**Crystals of space group P3m1 compared by density, band gap and volume per atom**

Here are 11 crystals of space group P3m1, with their density, band gap and volume per atom as calculated with LDA using GPAW 26.7.0.

```
crystal     density (g/cm³)  band gap (eV)  volume per atom (Å³)
WMoSiC                10.96            0.0                 12.12
Ni2AuPtSi2            11.63            0.0                 13.45
InAgAu2               14.42            0.0                 17.75
W2TeSe2S               9.59            0.7                 19.77
Ge11C                  5.46            0.0                 20.56
W4Te3Se5               9.94            0.2                 21.07
TaSn4SeS9              5.37            0.0                 21.11
SiGe6Sn                5.21            0.0                 23.21
SiGe5Sn2               5.30            0.0                 24.62
Cd2PI                  5.40            0.0                 29.40
HgCdTe2                7.17            0.0                 32.91
```

As a rule, the density falls as the volume per atom rises in this table. The tendency has exceptions, among them HgCdTe2 and TaSn4SeS9. Although the volume per atom of HgCdTe2 is larger, at 32.91 Å³ against 21.11 Å³, its density is higher: 7.17 g/cm³ against 5.37 g/cm³. More space per atom would normally mean lower density, but HgCdTe2 is denser than TaSn4SeS9 because its atoms are heavier on average, at 142.1 u against 68.2 u. Also at odds with the tendency are InAgAu2 and WMoSiC. Of the two, InAgAu2 has the larger volume per atom, at 17.75 Å³ against 12.12 Å³ for WMoSiC, and yet its density of 14.42 g/cm³ is higher than the 10.96 g/cm³ of WMoSiC. Although InAgAu2 has the larger volume per atom, it is the denser of the two, because its atoms are heavier on average: 154.2 u against 80.0 u for WMoSiC. W4Te3Se5 and TaSn4SeS9 have nearly the same volume per atom, 21.07 Å³ and 21.11 Å³, but clearly different densities: 9.94 g/cm³ and 5.37 g/cm³. HgCdTe2 tops the list for volume per atom with 32.91 Å³, while WMoSiC comes last with 12.12 Å³.